### Results for crystals of space group R3 that contain oxygen: refractive index and elastic constant C44

For 12 crystals of space group R3 that contain oxygen, the refractive index and elastic constant C44 were calculated with PBEsol. The calculations were performed with VASP, and the results are collected in the table.

```
crystal     long-wavelength refractive index  C44 (GPa)
Li2NbBiO6                               2.36       16.9
Mg2TiGeO6                               2.07       81.4
LuYScAlO6                               2.08       82.1
LiTaNbAgO6                              2.49       46.7
ScGaIn2O6                               2.18       67.8
Mg2TiSiO6                               2.02       89.9
LuYSc2O6                                2.11       76.1
LaSc2AlO6                               2.18       78.8
ScAlGaBiO6                              2.33       72.1
ZnGeSn2O6                               2.48       67.4
Y2ScAlO6                                2.10       88.8
Mg2TiSnO6                               2.10       73.3
```

The elastic constant C44 is highest for Mg2TiSiO6 (89.9 GPa) and lowest for Li2NbBiO6 (16.9 GPa). Where the elastic constant C44 is higher, the refractive index is mostly lower. This trend is not followed by LaSc2AlO6 and Mg2TiSnO6. For LaSc2AlO6, the elastic constant C44 is 78.8 GPa and the refractive index is 2.18, while for Mg2TiSnO6 they are 73.3 GPa and 2.10. Thus the elastic constant C44 of LaSc2AlO6 is higher, but its refractive index is higher.